A comparison of mean nearest-neighbour distance, surface energy and minimum direct gap among films that contain gallium

For each of 11 films that contain gallium, we calculated the mean nearest-neighbour distance, surface energy and minimum direct gap with PBEsol, using VASP.

| crystal | crystal structure | film | mean nearest-neighbour distance (Å) | surface energy (J/m²) | minimum direct gap (eV) |
|---|---|---|---|---|---|
| LiGaO2(001) | P4_12_12 | 4.8 Å | 1.82 | 1.441 | 2.6 |
| Al2GaN3(11-20) | P3m1 | 4.7 Å | 1.83 | 2.350 | 1.6 |
| GaP(11-20) | wurtzite | 11.5 Å | 2.33 | 0.783 | 1.7 |
| Ga3AsP2(100) | Cmc2_1 | 5.8 Å | 2.34 | 0.796 | 1.4 |
| Al2GaInP4(11-20) | P3m1 | 9.8 Å | 2.36 | 0.739 | 1.6 |
| AlGaInP3(010) | Imm2 | 5.9 Å | 2.39 | 0.892 | 0.7 |
| AlGaSbAs(11-20) | P3m1 | 6.3 Å | 2.50 | 0.554 | 0.8 |
| Ga5Sb4As(010) | Cm | 4.3 Å | 2.53 | 0.474 | 1.3 |
| GaIn2As3(100) | I-4m2 | 6.3 Å | 2.55 | 0.617 | 0.7 |
| AlGa4Sb5(11-20) | R3m | 4.3 Å | 2.61 | 0.481 | 1.3 |
| Al2GaInSb4(010) | Cm | 8.8 Å | 2.67 | 0.539 | 1.0 |

There is a general trend for the minimum direct gap to fall as the mean nearest-neighbour distance rises, although it does not hold for every crystal. AlGa4Sb5(11-20) goes against the trend when set beside AlGaInP3(010). Its mean nearest-neighbour distance is larger, 2.61 Å against 2.39 Å, while its minimum direct gap is larger, 1.3 eV against 0.7 eV. Averaged over the 4 crystals that contain indium, the minimum direct gap is 1.0 eV. For the remaining crystals the mean is 1.5 eV. Compare Al2GaInP4(11-20) (mean nearest-neighbour distance 2.36 Å, minimum direct gap 1.6 eV) with AlGaInP3(010) (mean nearest-neighbour distance 2.39 Å, minimum direct gap 0.7 eV). The mean nearest-neighbour distance nearly agrees, while the minimum direct gap does not.